### Table of density and mean nearest-neighbour distance for crystals that contain indium

For 15 crystals that contain indium, the density and mean nearest-neighbour distance were calculated with PBE using the unnamed plane-wave code. The results are collected in the following table. The mean atomic mass in the table is not a calculated result but follows directly from the chemical formula. The densities here are likely slightly low, since PBE usually gives volumes a little larger than measured.

| crystal | density (g/cm³) | mean atomic mass (u) | mean nearest-neighbour distance (Å) |
|---|---|---|---|
| InB3O6 (C2) | 3.2 | 24 | 1.4533 |
| InCuO2 (Pna2_1) | 4.9 | 53 | 1.8939 |
| Ga3InO6 (R-3) | 6.4 | 42 | 1.9804 |
| ScGaIn2N4 (I-4) | 5.7 | 50 | 2.0519 |
| GaIn3N4 (Cm) | 6.5 | 59 | 2.0741 |
| Al2In6AsN7 (Cm) | 6.0 | 57 | 2.1017 |
| GaInP2 (Amm2) | 4.3 | 62 | 2.4407 |
| AlIn3As2P2 (Pmm2) | 4.6 | 73 | 2.5260 |
| In4As3P (Cmm2) | 5.2 | 89 | 2.6315 |
| GaInGeSe4 (I-4m2) | 5.7 | 82 | 2.6455 |
| Al2InSb3 (Cm) | 4.6 | 89 | 2.7169 |
| Ba3Ca3InBiO2 (P-4m2) | 5.2 | 89 | 2.7588 |
| Al2In2Sb3As (Imm2) | 5.9 | 90 | 2.7689 |
| YGaIn2Sb4 (Pmm2) | 6.5 | 109 | 3.0076 |
| KNaInHg (P4/nmm) | 4.8 | 94 | 3.4820 |

Taken as a group, the 3 crystals that contain nitrogen have a mean density of 6.1 g/cm³, against 5.1 g/cm³ for the rest of the table. Knowledge of the mean nearest-neighbour distance of a crystal in this table gives little indication of its density.